This report covers 18 crystals of three elements. Their maximum atomic spin moment, formation energy and volume per atom were obtained from PBE calculations carried out with the unnamed plane-wave code.

| crystal | max. spin moment of an atom (μB) | formation energy (eV/atom) | volume per atom (Å³) |
|---|---|---|---|
| GdGaO3 (R3c) | 6.797 | -2.600 | 11.77 |
| NbRuO4 (Cmmm) | 0.624 | -1.801 | 11.46 |
| VBiO3 (R3m) | 1.439 | -1.649 | 12.96 |
| Zn5CoO6 (Cm) | 2.358 | -1.278 | 12.28 |
| CoSnO3 (R-3) | 2.483 | -1.149 | 11.71 |
| Nb3V2N5 (C2/m) | 0.729 | -0.948 | 10.07 |
| TiMoN2 (P3m1) | 0.367 | -0.931 | 9.94 |
| Cu2As2O7 (C2) | 0.587 | -0.900 | 13.27 |
| Ni3SO6 (R3) | 1.580 | -0.627 | 9.52 |
| VFeB2 (Amm2) | 1.560 | -0.576 | 8.62 |
| GdAl7Au3 (R-3c) | 6.989 | -0.533 | 18.31 |
| SmLuIn2 (Heusler) | 5.700 | -0.427 | 27.51 |
| MnFeB8 (P2/m) | 0.504 | -0.236 | 7.22 |
| Mn2PdIr (P4/mmm) | 3.290 | -0.204 | 14.10 |
| Fe5Co2Pt3 (P4/mmm) | 3.048 | -0.129 | 13.04 |
| ScMn6Sn6 (P6/mmm) | 2.330 | -0.124 | 17.43 |
| Co4Ni2Rh (R3m) | 1.870 | 0.050 | 11.55 |
| Co3NiPt4 (Im-3m) | 2.069 | 0.066 | 13.69 |

SmLuIn2 has the largest volume per atom in the table, at 27.51 Å³, and MnFeB8 has the smallest volume per atom, at 7.22 Å³. Crystals with a larger volume per atom tend to have a larger maximum atomic spin moment as well, though this is not a strict rule.

Compare Cu2As2O7 with Co4Ni2Rh. Although Cu2As2O7 has a larger volume per atom (13.27 Å³ versus 11.55 Å³), its maximum atomic spin moment is smaller (0.587 μB versus 1.870 μB). Averaged over the 3 crystals that contain iron, the volume per atom is 9.63 Å³. For the remaining crystals the average is 13.70 Å³.